# Crystals of the ReO3 type, calculated lattice parameter a and density

We ran PBEsol calculations in Quantum ESPRESSO for 10 crystals of the ReO3 type. The table shows the resulting lattice parameter a and density. Mean atomic masses were not calculated. They were taken from the formulas.

| crystal | a (Å) | density (g/cm³) | mean atomic mass (u) |
|---|---|---|---|
| BH3 | 2.80 | 1.0 | 3.46 |
| TiF3 | 3.90 | 2.9 | 26.22 |
| FeF3 | 3.86 | 3.3 | 28.21 |
| CoCl3 | 4.56 | 2.9 | 41.32 |
| InF3 | 4.13 | 4.1 | 42.95 |
| Cu3N | 3.76 | 6.4 | 51.16 |
| TlH3 | 3.90 | 5.8 | 51.85 |
| BiH3 | 4.16 | 4.9 | 53.00 |
| WS3 | 4.64 | 4.7 | 70.00 |
| BiCl3 | 5.37 | 3.4 | 78.83 |

Crystals with a higher mean atomic mass mostly have a larger lattice parameter a as well. An example against the trend: TlH3 has a mean atomic mass of 51.85 u, CoCl3 one of 41.32 u. The lattice parameter a of TlH3 is 3.90 Å, which is smaller than 4.56 Å for CoCl3.

The comparison of Cu3N with TiF3 gives one more exception. Here Cu3N has the higher mean atomic mass of the two, at 51.16 u compared with 26.22 u. But Cu3N has a smaller lattice parameter a, at 3.76 Å compared with 3.90 Å for TiF3. The mean lattice parameter a is 3.62 Å for the 3 crystals that contain hydrogen. It is 4.32 Å for all other entries.